### Table of calculated density and volume per atom for crystals of space group R3m

Listed below are the density and volume per atom of 14 crystals of space group R3m, as calculated with PBE using Quantum ESPRESSO. The mean atomic mass is given for reference and is derived from the chemical formula alone.

```
crystal       mean atomic mass (u)  density (g/cm³)  volume per atom (Å³)
Ga2In3Sb3As2                   100              5.3                31.282
YGaN2                           47              5.1                15.138
Al4Ga4AsP3N4                    38              3.9                16.215
GaSbN2                          55              5.3                17.140
LiBS2                           20              2.2                15.314
CdHgAsI                        129              6.0                35.379
MgZnO2                          30              4.1                12.245
GaSb3As4                        92              4.4                34.821
HfVMoC2                         70              9.5                12.156
BaMgTeO                         76              4.9                25.743
Al5Ga3B2As10                    56              4.2                21.994
AlBN2                           16              3.3                 8.329
Nb3V3Ru2                        79              8.7                15.177
GaInSb2                        107              5.3                33.295
```

The volume per atom is largest for CdHgAsI (35.379 Å³) and smallest for AlBN2 (8.329 Å³). In general, a larger volume per atom is accompanied by a higher mean atomic mass. An exception to this trend is Al4Ga4AsP3N4: its volume per atom is larger than that of HfVMoC2 (16.215 Å³ vs 12.156 Å³), yet its mean atomic mass is lower (38 u vs 70 u). A further exception is found for GaSbN2 and Nb3V3Ru2: GaSbN2 has the larger volume per atom of the two (17.140 Å³ against 15.177 Å³), yet its mean atomic mass (55 u) is lower than that of Nb3V3Ru2 (79 u). For LiBS2 and Nb3V3Ru2, nearly identical volumes per atom (15.314 Å³ vs 15.177 Å³) are accompanied by distinctly different mean atomic masses (20 u vs 79 u).